Progress table: band gaps of crystals that contain oxygen

I have now computed band gaps for 9 crystals that contain oxygen with PW91, running VASP, and the results are collected in the following table. I did not relax the structures in this step. They come from an earlier relaxation with r2SCAN. Unlike the other columns, the mean atomic mass needs no calculation beyond the formula.

```
crystal       structure  mean atomic mass (u)  band gap (eV)
TiGeO4             Cmmm                    31            1.2
TiNbO4               Cm                    34            0.0
ZrNb3O8            Cmmm                    41            0.0
Ti2NbWO8             Cm                    42            0.0
HfGe3O8           P-42m                    44            1.9
Si3Sn9O16          C222                    50            1.3
BaSr2Zr2SnO9       Cmmm                    51            3.8
ZrHf3O8           I-42m                    63            4.5
Hf2N2O           I4/mmm                    80            1.9
```

Broadly, a crystal with a higher mean atomic mass also has a larger band gap in these results. The trend fails for ZrNb3O8 and TiGeO4. ZrNb3O8 leads in mean atomic mass, 41 u to 31 u, and yet its band gap of 0.0 eV is smaller than the 1.2 eV of TiGeO4. I split the table: the mean band gap is 0.0 eV for the 3 crystals that contain niobium and 2.4 eV for the remaining ones.